Each row is one of 8 crystals that contain zinc, with its calculated formation energy and volume per atom. The method was SevenNet-l3i5, and the program was SevenNet 0.13.0.

```
crystal        structure  formation energy (eV/atom)  volume per atom (Å³)
Zn2SnO3               C2                      -1.223                 14.53
Mg4Zn3O7            C2/m                      -2.105                  9.89
MgZnSe2             R-3m                      -0.795                 20.21
ZnCuO2              R-3m                      -0.795                  9.91
TaZn2        cubic Laves                      -0.103                 15.01
MgZn8SnO10           P-4                      -1.477                 13.01
Mn3Zn2CdTe6         P312                      -0.144                 24.94
Mg2Zn2OF6           Pmmn                      -2.736                 11.15
```

No crystal in the table exceeds Mn3Zn2CdTe6 in volume per atom, at 24.94 Å³. None falls below Mg4Zn3O7, at 9.89 Å³. Volume per atom and formation energy go together, as a rule. A larger volume per atom mostly comes with a higher formation energy.

MgZn8SnO10 and ZnCuO2 go against this. MgZn8SnO10 has the larger volume per atom (13.01 Å³ against 9.91 Å³) but the lower formation energy (-1.477 eV/atom against -0.795 eV/atom). Of the crystals, 5 contain oxygen. Their mean volume per atom is 11.70 Å³, against 20.05 Å³ for the others. The volume per atom of Mg4Zn3O7 is 9.89 Å³, that of ZnCuO2 is 9.91 Å³, nearly the same. The formation energy is -2.105 eV/atom for Mg4Zn3O7 but -0.795 eV/atom for ZnCuO2.